### Films that contain silicon: computed electron affinity, ionisation energy and minimum direct gap

The table below gives the electron affinity, ionisation energy and minimum direct gap of 16 films that contain silicon, all calculated with HSE06@PBE in GPAW. The geometries come from a prior relaxation with PBEsol.

```
crystal         crystal structure                               film  electron affinity (eV)  ionisation energy (eV)  minimum direct gap (eV)
SiSn(0001)               P6_3/mmc                   13.8 Å, H-capped                   3.767                    4.81                      1.0
Si3GeCl(010)                    –  13 Å, H-capped, Cl at the surface                   4.947                    6.04                      1.2
HfSiC2(11-20)              P6_3mc                              8.4 Å                   2.760                    4.02                      1.3
Si3GeH(010)                     –   13 Å, H-capped, H at the surface                   3.592                    4.74                      1.3
Si3GeSn2(100)                Imm2                    8.2 Å, H-capped                   3.314                    4.82                      1.5
SiGe5(010)                   Imm2                   12.0 Å, H-capped                   3.341                    4.70                      1.5
Si5Ge(11-20)                 P3m1                    7.7 Å, H-capped                   3.237                    5.08                      1.8
SrSiN2(010)                P2_1/c                              7.3 Å                   1.396                    4.36                      3.1
ZnSiN2(100)                Pna2_1                              7.9 Å                   3.114                    6.57                      3.5
MgSiN2(110)                 I-42d                              6.5 Å                   2.509                    6.16                      4.0
ZnSiO3(001)                  C2/m                             11.0 Å                   4.271                    9.07                      4.8
Al2SiGeO7(010)                 Cm                              7.8 Å                   4.026                    8.77                      4.8
MgSiO3(100)                  C2/m                             20.7 Å                   2.816                    7.93                      5.1
SiO2(0001)                 P3_221                             16.4 Å                   4.002                    9.74                      5.8
ZrSiO4(110)              I4_1/amd                              4.7 Å                   3.104                    9.05                      5.9
HfSiO4(110)              I4_1/amd                              7.0 Å                   3.051                    9.13                      6.1
```

The ionisation energy is highest for SiO2(0001) (9.74 eV) and lowest for HfSiC2(11-20) (4.02 eV). Crystals with a larger minimum direct gap mostly have a higher ionisation energy as well, though not without exceptions. Not every pair follows the tendency. SrSiN2(010) has a larger minimum direct gap than Si3GeCl(010) (3.1 eV against 1.2 eV), yet its ionisation energy of 4.36 eV is lower than the 6.04 eV of Si3GeCl(010). For the 6 crystals that contain oxygen, the ionisation energy averages 8.95 eV. The remaining crystals average 5.13 eV.